Let's start with the table. It holds the volume per atom and density of 10 crystals of space group Pm-3m that contain silicon, all computed with PBE in VASP.

```
crystal	volume per atom (Å³)	density (g/cm³)
Si2F3	15.3	2.46
Si3SnSe4	21.6	4.99
Ti3PdSi	20.9	4.43
W3Si2	17.8	11.31
Ru4Si3	16.9	6.84
Li4Si	21.7	0.86
Si2B3	12.7	2.31
Ti3Si2	18.8	3.52
Nb4Si	20.2	6.58
Si4N	13.2	3.18
```

In this table there is no clear connection between the volume per atom and the density. The rule to keep in mind is simple: density equals mean atomic mass over volume per atom. If the mass is in u and the volume in Å³, a factor of 1.6605 converts the result to g/cm³.